Table of maximum atomic spin moment, formation energy and density for crystals of space group P-3m1

The table below lists the maximum atomic spin moment, formation energy and density of 7 crystals of space group P-3m1, all calculated with PBE in VASP.

```
crystal    max. spin moment of an atom (μB)  formation energy (eV/atom)  density (g/cm³)
Mn2Pd                                  3.47                        0.16            8.103
NiCu                                   0.47                        0.03            8.894
FePt5                                  2.98                       −0.08           18.853
Mn3ZnTe4                               3.90                       −0.09            6.584
YMn2Sb2                                3.76                       −0.22            5.999
EuZn2As2                               6.58                       −0.68            6.516
Cs2MnPtI6                              4.29                       −0.85            5.114
```

The density spans the range from 5.114 g/cm³ for Cs2MnPtI6 to 18.853 g/cm³ for FePt5. Most crystals with a higher density also show a higher formation energy, but this holds as a tendency rather than a rule.

An example that breaks the trend is FePt5, which has a higher density than Mn2Pd (18.853 g/cm³ and 8.103 g/cm³) but a formation energy that is lower (−0.08 eV/atom and 0.16 eV/atom). Of the crystals in the table, 4 contain manganese. Their mean density is 6.450 g/cm³, while the others have a mean of 11.421 g/cm³.

PBE usually gives volumes slightly larger than measured, and so densities that are slightly too low.